The table lists mean nearest-neighbour distance, lattice parameter c and effective electron mass for 6 crystals of space group C2. All values were calculated with r2SCAN+rVV10 in the unnamed plane-wave code.

| crystal | mean nearest-neighbour distance (Å) | c (Å) | electron mass (mₑ) |
|---|---|---|---|
| V2MnCdO7 | 1.79 | 4.93 | 1.9 |
| Li4GeCO6 | 1.64 | 5.59 | 1.3 |
| Li4HfCO6 | 1.69 | 5.71 | 1.5 |
| Li4ZrCO6 | 1.69 | 5.76 | 1.5 |
| Rb4Ni3Pd3S8 | 2.51 | 6.00 | 1.0 |
| AgBP2S6 | 2.04 | 6.53 | 0.8 |

Of all crystals in the table, V2MnCdO7 has the largest effective electron mass, with 1.9 mₑ. AgBP2S6 has the smallest, with 0.8 mₑ. In this table, a larger lattice parameter c tends to go with a smaller effective electron mass. The tendency has exceptions. The tendency does not hold for every pair. For Li4ZrCO6, the lattice parameter c is larger than for Li4GeCO6 (5.76 Å and 5.59 Å), but the effective electron mass is larger (1.5 mₑ and 1.3 mₑ).